## Calculated effective hole mass and band gap of crystals that contain calcium

For 9 crystals that contain calcium, we calculated effective hole mass and band gap with PBE, using Elk. The results are given in the following table. The geometries were taken from an earlier relaxation with PBEsol. The mean atomic mass requires no calculation of the crystal. It is obtained from the formula alone.

```
crystal            hole mass (mₑ)  mean atomic mass (u)  band gap (eV)
Ca3PH3 (Pm-3m)              1.568                    22            2.4
Ca6Sb2AsN (Fm-3m)           0.165                    57            0.6
CaS (rock salt)             0.492                    36            2.3
CaZn2As2 (P-3m1)            0.150                    64            0.5
CaMg2As2 (P-3m1)            0.240                    48            1.2
CaSe (rock salt)            0.390                    60            2.0
Ca3PCl3 (Pm-3m)             0.428                    37            1.7
CaCd2As2 (P-3m1)            0.083                    83            0.4
Ca3PF3 (Pm-3m)              0.481                    30            2.3
```

Of all entries, CaCd2As2 shows the smallest effective hole mass, 0.083 mₑ, and Ca3PH3 the largest, 1.568 mₑ. When the crystals are compared pairwise, the one with the larger band gap mostly has the larger effective hole mass too. Not every pair follows the rule. For CaSe the band gap is 2.0 eV and for Ca3PCl3 it is 1.7 eV, yet the effective hole mass of CaSe (0.390 mₑ) is smaller than that of Ca3PCl3 (0.428 mₑ). The mean effective hole mass is 0.253 mₑ for the crystals outside the group of 3 that contain phosphorus, and 0.826 mₑ within that group. The band gaps from PBE are generally somewhat smaller than measured band gaps.